Fermi velocity, formation energy and mean nearest-neighbour distance across crystals that contain aluminium

Calculated Fermi velocity, formation energy and mean nearest-neighbour distance for 11 crystals that contain aluminium. Method: r2SCAN. Code: GPAW 26.7.0.

```
crystal,mean Fermi velocity (×10⁵ m/s),formation energy (eV/atom),mean nearest-neighbour distance (Å)
ZnAl (Fd-3m),13.631,0.178,2.7403
AlCoCuW (P4mm),4.018,0.096,2.4682
InAlSb2 (C222),10.623,0.019,2.8734
LiAl (Fd-3m),5.298,-0.192,2.7526
AlAu (CsCl type),11.599,-0.237,2.7610
AlAs (NiAs type),6.960,-0.313,2.6285
BaAlSi (P-6m2),4.982,-0.467,2.8621
BaAlGe (P-6m2),5.105,-0.561,2.8872
NbAlRhRu (P4mm),4.270,-0.681,2.6193
AlRu (CsCl type),5.702,-0.710,2.5899
Al2RhRu (Heusler),8.852,-0.980,2.5848
```

For Fermi velocity, ZnAl is at the top with 13.631 ×10⁵ m/s and AlCoCuW at the bottom with 4.018 ×10⁵ m/s. Sorting by Fermi velocity says little about formation energy here.